Computed maximum gap near the Fermi level and distance to the site's neighbours for a set of point defects in crystals that contain indium

The table lists the maximum gap near the Fermi level and distance to the site's neighbours of 10 point defects in crystals that contain indium, calculated with PBEsol in Quantum ESPRESSO 7.5.

```
crystal     crystal structure                      defect  max. gap near the Fermi level (eV)  mean distance to neighbours (Å)
ScAl2InS6                  R3  Hg-doped, cell of 40 atoms                                1.79                            2.848
AlGaInP3                 Imm2  Sb-doped, cell of 30 atoms                                1.30                            2.656
AlGaInAs3                Pmm2                      25% Zn                                0.36                            2.440
Y2Sc5InN8                Cmmm                      25% Zr                                0.42                            2.214
ScAlIn2N4                  Pm                     6.25% O                                0.84                            2.138
InAlN2                    R3m                       25% C                                0.30                            2.080
ScZnInO4                  R3m                      25% Li                                2.21                            2.077
Al2Ga2InN5                 Cm                       20% C                                0.79                            2.018
GaInO3                   C2/m                     16.7% F                                0.83                            1.897
AlGaInN3                 P3m1  Si-doped, cell of 24 atoms                                0.48                            1.824
```

No clear relation between maximum gap near the Fermi level and distance to the site's neighbours appears in this table. No crystal in the table exceeds Hg-doped ScAl2InS6 in distance to the site's neighbours (2.848 Å), and none falls below Si-doped AlGaInN3 (1.824 Å).